# Band gaps of crystals that contain sulfur

The table lists band gaps for 8 crystals that contain sulfur, calculated with HSEsol in VASP. Structures were relaxed beforehand with r2SCAN. The mean atomic mass is not calculated but follows from the formula.

```
crystal     structure  band gap (eV)  mean atomic mass (u)
MgGeSnS3         P3m1           0.59                 51.97
Mg2ZnGe3S6       P2/m           0.00                 43.69
Ba2TiSnS6        P4mm           0.54                 63.36
Zn3CdSe2S2       P3m1           2.26                 66.33
Ag2S             Cmcm           2.11                 82.60
PbS         rock salt           0.81                119.63
Cu3AsS4         P-43m           0.00                 49.23
NbS            I4_1md           0.00                 62.48
```

Where the mean atomic mass is higher, the band gap is mostly larger as well. PbS is an exception: its mean atomic mass is higher than that of Zn3CdSe2S2 (119.63 u against 66.33 u), yet its band gap is smaller (0.81 eV against 2.26 eV).